For 13 crystals that contain magnesium we compute the effective hole mass and effective electron mass with PBE in Quantum ESPRESSO. The table gives the values. The structures come from a prior relaxation with PBEsol. We compute the mean atomic mass from the formula rather than from the simulations.

| crystal | mean atomic mass (u) | hole mass (mₑ) | electron mass (mₑ) |
|---|---|---|---|
| CaMg2Bi2 (P-3m1) | 101 | 0.1 | 0.044 |
| CaMg2As2 (P-3m1) | 48 | 0.2 | 0.371 |
| MgZn4Se5 (R3m) | 68 | 0.3 | 0.113 |
| MgZnSe2 (P3m1) | 62 | 0.4 | 0.136 |
| Li2Mg2PN (R3m) | 18 | 0.4 | 0.193 |
| Mg2Cd4SeS5 (P3m1) | 61 | 0.4 | 0.158 |
| MgZnCd2S4 (P3m1) | 55 | 0.5 | 0.172 |
| Mg6AsP3 (R-3m) | 31 | 0.5 | 0.298 |
| Mg3CdO4 (Amm2) | 31 | 1.3 | 0.318 |
| Mg2SiGeO6 (R3) | 25 | 2.3 | 0.410 |
| MgAl2O4 (spinel) | 20 | 2.6 | 0.380 |
| MgRh2O4 (spinel) | 42 | 2.8 | 0.598 |
| Mg3Al2O6 (R3m) | 20 | 2.8 | 0.352 |

The effective hole mass and the effective electron mass tend to move together: where the effective hole mass is larger, the effective electron mass is usually larger too. A case that does not fit is the comparison of MgZnCd2S4 (effective hole mass 0.5 mₑ, effective electron mass 0.172 mₑ) with CaMg2As2 (effective hole mass 0.2 mₑ, effective electron mass 0.371 mₑ), where the larger effective hole mass is accompanied by a smaller effective electron mass. Among the crystals, MgRh2O4 reaches the largest effective electron mass with 0.598 mₑ, while CaMg2Bi2 shows the smallest effective electron mass with 0.044 mₑ.

We do not establish here that all of these crystals can be made. Some of them exist only on paper.